### Results for crystals that contain germanium: mean nearest-neighbour distance and formation energy

The table lists the mean nearest-neighbour distance and formation energy of 8 crystals that contain germanium, which we calculate with r2SCAN in VASP 6.6.1. The formula alone gives the mean atomic mass, so this column is not a calculated result.

| crystal | structure | mean nearest-neighbour distance (Å) | formation energy (eV/atom) | mean atomic mass (u) |
|---|---|---|---|---|
| Sr2CdGeO5 | Pmm2 | 2.0736 | -2.08 | 49 |
| ZnGeN2 | R-3m | 2.0777 | 0.06 | 42 |
| TaSi3Ge3C | P3m1 | 2.2203 | 0.18 | 62 |
| Si5Ge5SnC | Pm | 2.2507 | 0.21 | 53 |
| Si8Ge5C | R3m | 2.2947 | 0.19 | 43 |
| MgGeAs2 | P3m1 | 2.4426 | -0.23 | 62 |
| TiMoGe4 | P2/c | 2.5872 | -0.20 | 72 |
| MgCu2GeTe4 | I-4 | 2.6050 | -0.33 | 92 |

The mean atomic mass tends to rise with the mean nearest-neighbour distance: where the mean nearest-neighbour distance is larger, the mean atomic mass is mostly higher too. Si8Ge5C and TaSi3Ge3C go against this tendency: Si8Ge5C has the larger mean nearest-neighbour distance (2.2947 Å against 2.2203 Å), yet its mean atomic mass is lower, 43 u against 62 u. Sr2CdGeO5 gives the smallest mean nearest-neighbour distance we find in this table, 2.0736 Å, while MgCu2GeTe4 gives the largest mean nearest-neighbour distance, 2.6050 Å.